## The Fermi velocity and density of states near the Fermi level of crystals that contain tantalum

The table below lists the calculated Fermi velocity and density of states near the Fermi level of 9 crystals that contain tantalum, obtained with optB88-vdW in CP2K. The geometries were taken from an earlier relaxation carried out with PBE. Unlike the other columns, the mean atomic mass comes from the formula alone rather than from the calculations.

```
crystal  structure  mean Fermi velocity (×10⁵ m/s)  DOS within 0.2 eV of the Fermi level (states/eV per atom)  mean atomic mass (u)
HfTaSnC       Pmm2                           3.164                                                      0.662                122.54
TaNbCN        P3m1                           3.508                                                      0.619                 74.97
TaGeSnC       Pmm2                           4.598                                                      0.572                 96.08
TaMoN2       P-3m1                           5.934                                                      0.406                 76.23
HfTaN2       P-6m2                           4.832                                                      0.326                 96.86
TaSnPbC       Pmm2                           5.058                                                      0.320                129.72
TiTaC2      P4/mmm                           6.680                                                      0.303                 63.21
HfTaC2        R-3m                           7.349                                                      0.289                 95.87
TaSi2       I4/mmm                           7.405                                                      0.284                 79.04
```

In this set the density of states near the Fermi level and the Fermi velocity pull in opposite directions: where the density of states near the Fermi level is higher, the Fermi velocity is mostly lower. TaMoN2 does not fit this tendency: its density of states near the Fermi level is higher than that of HfTaN2 (0.406 states/eV per atom against 0.326 states/eV per atom), yet its Fermi velocity is higher (5.934 ×10⁵ m/s against 4.832 ×10⁵ m/s). Among these crystals, HfTaSnC has the highest density of states near the Fermi level at 0.662 states/eV per atom, while TaSi2 has the lowest at 0.284 states/eV per atom.